Below are calculated values of maximum atomic spin moment and gap between filled and empty levels for 10 point defects in crystals that contain silicon. The calculations used PBE0@PBE in GPAW 26.7.0. PBEsol was used for the preceding structure relaxation.

```
crystal    crystal structure                                          defect  max. spin moment of an atom (μB)  gap between filled and empty levels (eV)
Si3GeO8                   C2      Si vacancy (site 2 of 2), cell of 47 atoms                              0.54                                       2.4
Si3N4                 P6_3/m                                         6.25% C                              0.23                                       2.4
SiGeO4                  Cmmm  6.25% N, −1% biaxial strain in the (001) plane                              0.28                                       3.2
Si5GeN8                   Pm                       C-doped, cell of 28 atoms                              0.22                                       2.6
SiGe2SnO8                 C2                      Sb-doped, cell of 24 atoms                              0.18                                       2.0
SnSiO4                C222_1                                        6.25% Cl                              0.25                                       2.2
Zr2HfSiO8                I-4      Zr vacancy (4-fold site), cell of 23 atoms                              0.40                                       1.7
SiO2                  P3_121                    Si vacancy, cell of 26 atoms                              0.61                                       1.5
Si3Ge3N8                  C2                       C-doped, cell of 28 atoms                              0.23                                       3.0
Cs2SiAs2                Ibam             As-on-Si antisite, cell of 30 atoms                              0.06                                       1.0
```

The gap between filled and empty levels is largest for SiGeO4 with 6.25% N, with 3.2 eV. It is smallest for the As-on-Si antisite in Cs2SiAs2, with 1.0 eV. These data show no clear trend of gap between filled and empty levels with maximum atomic spin moment.